For 12 crystals that contain silicon, we calculated the formation energy and volume per atom with PBE, using VASP 6.6.1. The results are collected in the following table. The mean atomic mass in the table is not a calculated result. It follows directly from the formula.

```
crystal                formation energy (eV/atom)  mean atomic mass (u)  volume per atom (Å³)
Er6MnSi2S14 (P3)                            -1.87                    68                  20.4
SrSiN2 (P4/nmm)                             -0.85                    36                  12.9
LaNi2Si2 (I4/mmm)                           -0.78                    62                  16.4
Hf3Ti5Si8 (Pm)                              -0.77                    62                  15.8
DyFe6Si6 (P6/mmm)                           -0.47                    51                  12.7
CoNiRu6Si4 (Pm)                             -0.38                    70                  12.7
ScCoSi (Fmmm)                               -0.38                    44                  14.7
ErV4SiGe (Pnnm)                             -0.28                    67                  16.4
ZrSi3 (I4/mmm)                              -0.19                    44                  16.0
Cr4Ga2Pd4Si5 (I4/mmm)                       -0.15                    61                  14.7
TaVSiGe (Pmmm)                              -0.15                    83                  15.1
Si8Ge3C3 (Cm)                                0.43                    34                  16.6
```

In this table, the formation energy and the mean atomic mass show no clear relation.